Electron affinity, minimum direct gap and ionisation energy of films that contain magnesium

VASP 6.6.1 calculations with MS2 supplied the electron affinity, minimum direct gap and ionisation energy of the 6 films that contain magnesium tabulated below. The crystal structures had been relaxed with r2SCAN before these calculations.

| crystal | crystal structure | film | electron affinity (eV) | minimum direct gap (eV) | ionisation energy (eV) |
|---|---|---|---|---|---|
| MgO(110) | zinc blende | 11.4 Å | 2.42 | 3.36 | 5.6 |
| MgTe(10-10) | P6_422 | 6.5 Å | 3.23 | 2.70 | 5.5 |
| MgCdSeS(11-20) | P3m1 | 6.2 Å | 3.44 | 2.66 | 6.1 |
| MgZnTe2(11-20) | R3m | 8.8 Å | 3.26 | 2.44 | 5.7 |
| MgSb2O6(100) | P4_2/mnm | 7.1 Å | 6.18 | 2.22 | 8.4 |
| MgPbSeS(11-20) | P-6m2 | 9.9 Å | 4.00 | 1.23 | 5.2 |

A larger minimum direct gap goes, on the whole, with a smaller electron affinity. Against the trend, MgCdSeS(11-20) combines a larger minimum direct gap than MgZnTe2(11-20) (2.66 eV versus 2.44 eV) with a larger electron affinity (3.44 eV versus 3.26 eV). Between MgO(110), at 2.42 eV, and MgSb2O6(100), at 6.18 eV, lie all other electron affinities of the table.